For 7 crystals of space group Cmce, the mean nearest-neighbour distance and maximum zone-centre phonon frequency without LO shift were calculated with PET-MAD-S 1.6 using UPET 0.3.1, and the values are given below.

| crystal | mean nearest-neighbour distance (Å) | max. phonon at Γ, no LO shift (cm⁻¹) |
|---|---|---|
| LaBi2 | 3.21 | 110.9 |
| YBi2 | 3.19 | 134.7 |
| In | 2.85 | 159.3 |
| Ga | 2.49 | 245.8 |
| Ba2PdH6 | 2.08 | 1787.7 |
| KBeN | 2.04 | 927.8 |
| BeInN | 1.89 | 1065.2 |

For LaBi2 a mean nearest-neighbour distance of 3.21 Å was obtained, the largest in the set, and for BeInN one of 1.89 Å, the smallest. Crystals with a higher maximum zone-centre phonon frequency without LO shift tend to have a smaller mean nearest-neighbour distance. One exception is given by Ba2PdH6, whose maximum zone-centre phonon frequency without LO shift (1787.7 cm⁻¹) is higher than that of KBeN (927.8 cm⁻¹) while its mean nearest-neighbour distance (2.08 Å) is larger than that of KBeN (2.04 Å).